For 9 crystals of three elements, the table lists effective electron mass, effective hole mass and minimum direct gap as calculated at the PBEsol level in VASP 6.6.1. All structures used here had first been relaxed with PBE.

\begin{tabular}{lrrrr}
\hline
crystal & structure & electron mass (mₑ) & hole mass (mₑ) & minimum direct gap (eV) \\
\hline
K2WO4 & spinel & 0.60 & 3.2 & 4.8 \\
Sc2Si2O7 & C2/m & 1.97 & 3.2 & 4.5 \\
Lu2Si2O7 & C2/m & 0.45 & 2.6 & 4.6 \\
SrMgF4 & P4/mmm & 0.51 & 2.1 & 5.6 \\
Hf2SiN4 & Cc & 1.47 & 2.1 & 2.4 \\
ZnSnO3 & R32 & 0.17 & 1.7 & 1.1 \\
Li6MgO4 & P6\_3mc & 0.60 & 1.5 & 4.2 \\
TiCd2O4 & Pbam & 0.26 & 1.1 & 1.4 \\
TiNiSi & half-Heusler & 0.88 & 1.1 & 1.3 \\
\hline
\end{tabular}

Where the minimum direct gap is larger, the effective hole mass tends to be larger too. SrMgF4 and Sc2Si2O7 go against this: SrMgF4 has the larger minimum direct gap of the two (5.6 eV against 4.5 eV), yet its effective hole mass is smaller (2.1 mₑ against 3.2 mₑ). I see the same kind of exception when comparing TiCd2O4 with ZnSnO3. The minimum direct gap of TiCd2O4 is larger, 1.4 eV against 1.1 eV, yet the effective hole mass of TiCd2O4 is smaller, 1.1 mₑ against 1.7 mₑ for ZnSnO3.